In this exercise we examine 10 films with (001) faces. The table reports their electron affinity and surface energy, each calculated with PBE as implemented in GPAW.

```
crystal         crystal structure    film  electron affinity (eV)  surface energy (J/m²)
Cs2CdF4(001)               I4/mmm  14.9 Å                   1.500                   0.11
YVO4(001)                  I4_1/a  11.3 Å                   4.636                   0.61
Hg2As3I(001)                 C2/c   4.2 Å                   3.744                   0.19
BaAg2SnS4(001)               I222  12.5 Å                   4.111                   0.21
NaBiSe2(001)                Fd-3m   9.1 Å                   3.563                   0.23
In2AsP(001)                 P2_13  11.1 Å                   4.402                   0.39
KMnS2(001)                   C2/c   4.9 Å                   4.259                   0.51
AgBr(001)               rock salt  11.7 Å                   4.609                   0.11
GeO2(001)                P4_2/mnm   4.4 Å                   6.370                   2.16
GaMo4S8(001)                F-43m   4.9 Å                   4.828                   0.40
```

In most cases, the crystals whose electron affinity is larger are also those whose surface energy is higher. One exception is AgBr(001). Its electron affinity of 4.609 eV exceeds the 3.563 eV of NaBiSe2(001), while its surface energy, at 0.11 J/m², is lower than that of NaBiSe2(001), at 0.23 J/m². The electron affinity ranges from 1.500 eV for Cs2CdF4(001) to 6.370 eV for GeO2(001).